Calculated energy above the bulk, mean nearest-neighbour distance and layer spacing for sheets that contain arsenic

The table lists energy above the bulk, mean nearest-neighbour distance and layer spacing for 10 sheets that contain arsenic, calculated with PBE+D3(BJ) in GPAW.

| crystal | form | energy above the bulk (J/m²) | mean nearest-neighbour distance (Å) | layer spacing (Å) |
|---|---|---|---|---|
| AsP | 3 layers | 0.69 | 2.3081 | 5.2342 |
| IrAsI | 4 layers | 0.82 | 2.5598 | 5.3798 |
| TaAsBr | 3 layers | 0.65 | 2.6068 | 6.3175 |
| Ge2AsP | 2 layers | 0.52 | 2.4056 | 6.3379 |
| Zn2AsBr | 2 layers | 0.32 | 2.4442 | 6.8029 |
| TaV2AsS6 | 2 layers | 0.60 | 2.2636 | 6.8185 |
| AsI3 | 2 layers | 0.22 | 2.8699 | 6.8333 |
| As2Te3 | 2 layers | 0.60 | 2.7383 | 7.0396 |
| Cd2AsBr | 3 layers | 0.30 | 2.6387 | 7.1358 |
| SiPbAs2 | 3 layers | 0.27 | 2.4597 | 8.6993 |

There is a general tendency for a higher energy above the bulk to go with a smaller layer spacing. A departure from this pattern is seen for As2Te3 and Zn2AsBr. Their energies above the bulk are 0.60 J/m² and 0.32 J/m², so As2Te3 has the higher energy above the bulk, but the layer spacings are 7.0396 Å and 6.8029 Å, so the layer spacing of As2Te3 is larger. The same kind of deviation appears for Cd2AsBr and AsI3. With 0.30 J/m², Cd2AsBr has the higher energy above the bulk of the two (against 0.22 J/m² for AsI3), and yet its layer spacing of 7.1358 Å is larger than the value of 6.8333 Å for AsI3. The largest layer spacing in the table belongs to SiPbAs2 (8.6993 Å), the smallest to AsP (5.2342 Å).